We calculated the formation energy, net spin moment per atom and density of 7 crystals that contain indium. The method was PBEsol, and the runs were done in VASP.

```
crystal                    formation energy (eV/atom)  net moment per atom (μB)  density (g/cm³)
InCoAu (P6_3/mmc)                                0.12                      0.23             13.1
InCoO3 (cubic perovskite)                       -0.92                      0.29              7.3
In3Co4Au (P-6m2)                                 0.40                      0.85              9.9
MnInF3 (R3m)                                    -1.99                      1.00              5.0
LiMn6In3Sb3 (P-6m2)                              0.03                      1.02              8.0
LiMn2InO4 (Pmm2)                                -1.49                      1.24              5.7
EuAl2In2 (Imm2)                                 -0.25                      1.39              6.1
```

In the table, InCoAu has the highest density. That value is 13.1 g/cm³. At the other end sits MnInF3, with 5.0 g/cm³. Now compare the formation energy with the density. Crystals whose formation energy is higher mostly have a higher density too. This is a tendency, not a strict rule. Not every pair follows this. For In3Co4Au, the formation energy is 0.40 eV/atom, above the 0.12 eV/atom of InCoAu. But the density of In3Co4Au is 9.9 g/cm³, which is lower than the 13.1 g/cm³ of InCoAu. Now split the table. 3 crystals contain cobalt. Their mean density is 10.1 g/cm³. The others average 6.2 g/cm³.